The following table holds results for 13 crystals of space group P-6m2, namely their volume per atom and density of states near the Fermi level. These were computed with rev-vdW-DF2 in CP2K 2026.2. The mean atomic mass in the table is not a result of the calculations. It follows directly from the chemical formula.

```
crystal   mean atomic mass (u)  volume per atom (Å³)  DOS within 0.2 eV of the Fermi level (states/eV per atom)
GeSnTeSe                  99.5                 34.88                                                      0.072
WMoSb2I2                 129.5                 25.72                                                      1.216
SrAlGe                    62.4                 25.63                                                      0.414
WSbBr                    128.5                 22.92                                                      0.804
ZrTaSe2                  107.5                 21.72                                                      0.975
WAsBr                    112.9                 20.23                                                      0.752
WPBr                      98.2                 18.87                                                      0.937
NbMoS4                    52.8                 18.78                                                      0.442
TaWS4                     82.2                 18.75                                                      0.393
PtWS4                     84.5                 18.70                                                      0.506
WAsF                      92.6                 15.91                                                      0.916
NbPt6Mo                  169.9                 15.57                                                      0.617
TaWN2                     98.2                 10.45                                                      0.411
```

Knowing the mean atomic mass of a crystal in this set says little about its volume per atom. In the series WPBr 18.87 Å³, WAsBr 20.23 Å³, WSbBr 22.92 Å³, only one element changes, moving down a group of the periodic table, and the volume per atom rises at each step.